This table covers 6 crystals of the CsCl type. The columns give transverse speed of sound and density of states near the Fermi level, calculated with SCAN using VASP 6.6.1.

\begin{tabular}{lrr}
\hline
crystal & transverse speed of sound (km/s) & DOS within 0.2 eV of the Fermi level (states/eV per atom) \\
\hline
ScAg & 2.41 & 0.653 \\
CaPd & 1.76 & 0.337 \\
AlPd & 2.87 & 0.298 \\
MgAg & 2.46 & 0.268 \\
ZrRu & 3.18 & 0.238 \\
HfRu & 2.82 & 0.177 \\
\hline
\end{tabular}

On the whole, the density of states near the Fermi level drops as the transverse speed of sound rises. One exception involves ScAg and CaPd. Of the two, ScAg has the higher transverse speed of sound, 2.41 km/s to 1.76 km/s. Its density of states near the Fermi level, at 0.653 states/eV per atom, is higher than the 0.337 states/eV per atom of CaPd.